In this section we look at 9 crystals of space group F-43m, whose net spin moment per atom and mean nearest-neighbour distance were calculated with PBEsol in VASP and are given in the table below. The column for the mean atomic mass requires no calculation, as it is given by the formula of each crystal.

| crystal | net moment per atom (μB) | mean nearest-neighbour distance (Å) | mean atomic mass (u) |
|---|---|---|---|
| BaSrPrSbO6 | 0.200 | 2.23 | 58.36 |
| GdMgCo4 | 1.905 | 2.58 | 69.55 |
| Mn2CoSb | 1.001 | 2.56 | 72.64 |
| AlMo4Se8 | 0.063 | 2.43 | 80.20 |
| GaMo4Se8 | 0.063 | 2.44 | 83.48 |
| InMo4Se8 | 0.066 | 2.49 | 86.95 |
| ErNbMo4 | 0.423 | 2.81 | 107.33 |
| LaGdPd4 | 1.167 | 2.86 | 120.31 |
| LaGdAu4 | 1.193 | 2.98 | 180.67 |

If we separate out the 3 crystals that contain gadolinium, their mean net spin moment per atom comes to 1.422 μB, compared with 0.303 μB for the others. On the whole, crystals with a larger net spin moment per atom also tend to have a larger mean nearest-neighbour distance, although the trend is not without exceptions.

Looking closely, BaSrPrSbO6 and GaMo4Se8 do not fit the pattern. The net spin moment per atom is 0.200 μB for BaSrPrSbO6 and 0.063 μB for GaMo4Se8, while the mean nearest-neighbour distance is 2.23 Å for BaSrPrSbO6 and 2.44 Å for GaMo4Se8, so the mean nearest-neighbour distance of BaSrPrSbO6 is smaller. A further exception appears when we compare GdMgCo4 with LaGdPd4. Although GdMgCo4 has a larger net spin moment per atom than LaGdPd4, 1.905 μB as opposed to 1.167 μB, its mean nearest-neighbour distance is smaller, at 2.58 Å compared with 2.86 Å.